We calculated the band gap, electron affinity and ionisation energy of 11 films that contain aluminium with SCAN, using VASP. The results are collected in the table. The calculations used structures that had first been relaxed with PBEsol.

| crystal | crystal structure | film | band gap (eV) | electron affinity (eV) | ionisation energy (eV) |
|---|---|---|---|---|---|
| AlIn2Cu3O6(100) | C2/m | 14.1 Å | 0.41 | 5.52 | 5.9 |
| AlSb(110) | zinc blende | 13.1 Å | 0.78 | 4.26 | 5.0 |
| Al2Ga3Sb4As(010) | Cm | 8.6 Å | 0.81 | 4.08 | 4.9 |
| AlIn2Sb3(11-20) | P3m1 | 9.1 Å | 0.87 | 3.94 | 4.8 |
| AlIn4As3P2(100) | C2 | 9.4 Å | 1.12 | 3.50 | 4.6 |
| Al4C3(11-20) | R-3m | 8.3 Å | 1.16 | 3.77 | 4.9 |
| ScAlN2(110) | P4/mmm | 6.4 Å | 1.68 | 2.06 | 3.7 |
| Al5GaSeC3S2(10-10) | – | 10 Å, Ga at the surface | 1.71 | 3.44 | 5.2 |
| Al6SeC3S2(10-10) | – | 10 Å, Al at the surface | 1.86 | 3.07 | 4.9 |
| GaAlN2(11-20) | P3m1 | 9.4 Å | 2.70 | 3.36 | 6.1 |
| Al2O3(001) | C2/m | 10.9 Å | 3.42 | 3.50 | 6.9 |

Crystals with a larger band gap mostly have a smaller electron affinity. Compare Al2O3(001) with ScAlN2(110). The band gap of Al2O3(001) is larger (3.42 eV against 1.68 eV), while its electron affinity is larger (3.50 eV against 2.06 eV), contrary to the tendency.